Here we look at 10 crystals of four elements. Their elastic constant C33, elastic constant C13 and Young's modulus were calculated in the unnamed plane-wave code with PBE, and the table below shows the results.

| crystal | C33 (GPa) | C13 (GPa) | Young's modulus (GPa) |
|---|---|---|---|
| Y2ScAlN4 (R-3m) | 379.9 | 85 | 259.43 |
| CuSnPF (P4/mmm) | 285.0 | 35 | 87.28 |
| Ba3ZrHf2O9 (P-3m1) | 269.9 | 95 | 239.00 |
| TiAu2MoO6 (P4/mmm) | 267.1 | 121 | 131.96 |
| MgZnGe2O6 (R3) | 247.0 | 72 | 189.78 |
| MgBe3Te2S2 (R3m) | 129.9 | 31 | 85.31 |
| Zn2CdHgS4 (P3m1) | 113.8 | 39 | 59.15 |
| Li2MgZnAg4 (R-3m) | 109.8 | 33 | 48.79 |
| ZnIn2SiO6 (P-6m2) | 93.0 | 82 | 52.12 |
| BeCd2Se2S (I-4m2) | 85.9 | 47 | 60.19 |

As a rule, though not without exceptions, the crystals whose elastic constant C33 is higher are also those whose Young's modulus is higher. You can see an exception in CuSnPF and MgZnGe2O6: CuSnPF has the higher elastic constant C33 of the two, 285.0 GPa compared with 247.0 GPa, and still its Young's modulus (87.28 GPa) is lower than that of MgZnGe2O6 (189.78 GPa).

You will find one more exception when you look at Li2MgZnAg4 and BeCd2Se2S: the elastic constant C33 of Li2MgZnAg4 is higher, 109.8 GPa against 85.9 GPa, while its Young's modulus is still lower, 48.79 GPa compared with 60.19 GPa. As for the Young's modulus, the two ends of the range are marked by Y2ScAlN4 with 259.43 GPa and by Li2MgZnAg4 with 48.79 GPa.